**Crystals of space group P4/nmm: Young's modulus and bulk modulus**

What follows are the calculated Young's modulus and bulk modulus of 19 crystals of space group P4/nmm. The method was PBEsol, and the program was GPAW 26.7.0.

| crystal | Young's modulus (GPa) | bulk modulus (GPa) |
|---|---|---|
| HfNbC2 | 506.40 | 286.2 |
| TaRuN | 422.92 | 319.0 |
| ZrSiS | 237.96 | 141.9 |
| NbSiBi | 216.10 | 126.3 |
| HfSiTe | 108.84 | 57.5 |
| Mg4SiGe | 102.85 | 54.8 |
| NaCuS | 72.90 | 54.5 |
| Li6SbAs | 70.40 | 36.9 |
| NaCuSe | 57.61 | 45.4 |
| PbClF | 56.83 | 57.9 |
| BaClF | 53.93 | 47.9 |
| KMgP | 53.30 | 32.7 |
| NaTiAs | 51.44 | 45.1 |
| InBi | 47.67 | 40.5 |
| RbLiSe | 35.87 | 23.9 |
| CsMgSb | 31.20 | 19.9 |
| KZnBi | 28.27 | 22.1 |
| CsLiTe | 24.66 | 17.5 |
| CsKS | 20.59 | 18.4 |

At the top of the bulk modulus scale sits TaRuN, with 319.0 GPa. At the bottom sits CsLiTe, with 17.5 GPa. Crystals with a higher Young's modulus tend to have a higher bulk modulus as well. The tendency does not hold for NaCuS and PbClF. Of the two, NaCuS has the higher Young's modulus, at 72.90 GPa compared with 56.83 GPa. But its bulk modulus of 54.5 GPa is lower than the 57.9 GPa of PbClF.